### A table of density, Debye temperature and bulk modulus for crystals of space group P-3m1

In this example we consider 11 crystals of space group P-3m1. For each of them the density, Debye temperature and bulk modulus were calculated at the r2SCAN level using VASP, and the results are collected in the following table.

\begin{tabular}{lrrr}
\hline
crystal & density (g/cm³) & elastic Debye temperature (K) & bulk modulus (GPa) \\
\hline
Mg3Sb2 & 4.0 & 246 & 46.5 \\
CaMg2N2 & 3.0 & 741 & 112.1 \\
Pb6SeS5 & 7.6 & 226 & 56.9 \\
SrMg2Bi2 & 5.7 & 220 & 36.7 \\
KTlCl2 & 4.1 & 146 & 20.6 \\
CaCd2P2 & 4.8 & 326 & 61.4 \\
YSc2N3 & 4.9 & 776 & 193.8 \\
ScGaCu2O4 & 5.3 & 465 & 159.5 \\
Y2O3 & 5.5 & 431 & 152.7 \\
YbMg2Sb2 & 5.5 & 260 & 45.9 \\
Hf2TeN2 & 10.5 & 359 & 153.0 \\
\hline
\end{tabular}

- Among these crystals, the Debye temperature is highest for YSc2N3 and lowest for KTlCl2, with values of 776 K and 146 K respectively.
- The table suggests a connection between Debye temperature and bulk modulus. Crystals with a higher Debye temperature usually show a higher bulk modulus as well.
- The tendency does not hold for every pair. Compare CaMg2N2 and Hf2TeN2: CaMg2N2 has the higher Debye temperature (741 K against 359 K), while its bulk modulus is lower (112.1 GPa against 153.0 GPa).
- Of the crystals in the table, 3 contain nitrogen. Their mean Debye temperature is 625 K, whereas the remaining crystals have a mean of 290 K.